## Calculated density and volume per atom of crystals of space group Pm

For 11 crystals of space group Pm, the table gives the density and volume per atom as calculated with PBEsol. The calculations were run in the unnamed plane-wave code. The mean atomic mass in the table is not a result of the calculations. It follows directly from the chemical formula.

| crystal | density (g/cm³) | mean atomic mass (u) | volume per atom (Å³) |
|---|---|---|---|
| TaWCN | 15.39 | 98 | 10.54 |
| Ta3PtSi4 | 11.71 | 106 | 15.07 |
| Ta3Nb5N8 | 11.13 | 70 | 10.44 |
| CoCuAg4Sn2 | 9.91 | 99 | 16.57 |
| Co2NiPdGe4 | 8.77 | 72 | 13.57 |
| NbMo3As4 | 8.69 | 85 | 16.26 |
| Pd2SiGe | 8.58 | 78 | 15.17 |
| BaSrZrTiO6 | 5.70 | 46 | 13.41 |
| MgGa2SnN4 | 5.57 | 42 | 12.62 |
| CuAgGe2P2S2 | 4.64 | 55 | 19.80 |
| AlAgS2 | 4.33 | 50 | 19.07 |

The density mostly follows the mean atomic mass, so that a higher mean atomic mass tends to come with a higher density. This does not hold for NbMo3As4 and Ta3Nb5N8. Although NbMo3As4 has the higher mean atomic mass of the two (85 u against 70 u), its density is lower, at 8.69 g/cm³ against 11.13 g/cm³. Comparing NbMo3As4 with Ta3Nb5N8, the heavier atoms alone would suggest a higher density for NbMo3As4. Its atoms, however, take up more room, at 16.26 Å³ per atom compared with 10.44 Å³. As density equals mean atomic mass over volume per atom, this makes NbMo3As4 the less dense crystal. Likewise, CuAgGe2P2S2 has a higher mean atomic mass than BaSrZrTiO6 (55 u and 46 u), while its density is lower than that of BaSrZrTiO6 (4.64 g/cm³ and 5.70 g/cm³). The atoms of CuAgGe2P2S2 are heavier than those of BaSrZrTiO6, yet CuAgGe2P2S2 is less dense. The reason is the volume per atom, which is 19.80 Å³ for CuAgGe2P2S2 and 13.41 Å³ for BaSrZrTiO6. Since density is the mean atomic mass divided by this volume, the extra room outweighs the heavier atoms. Of the crystals in the table, TaWCN has the highest density, at 15.39 g/cm³, and AlAgS2 has the lowest, at 4.33 g/cm³. If only the 3 crystals that contain tantalum are considered, the mean density is 12.74 g/cm³. The remaining crystals give a mean of 7.02 g/cm³. Compare TaWCN and CoCuAg4Sn2: the mean atomic mass is nearly equal (98 u and 99 u), yet the density differs clearly (15.39 g/cm³ and 9.91 g/cm³).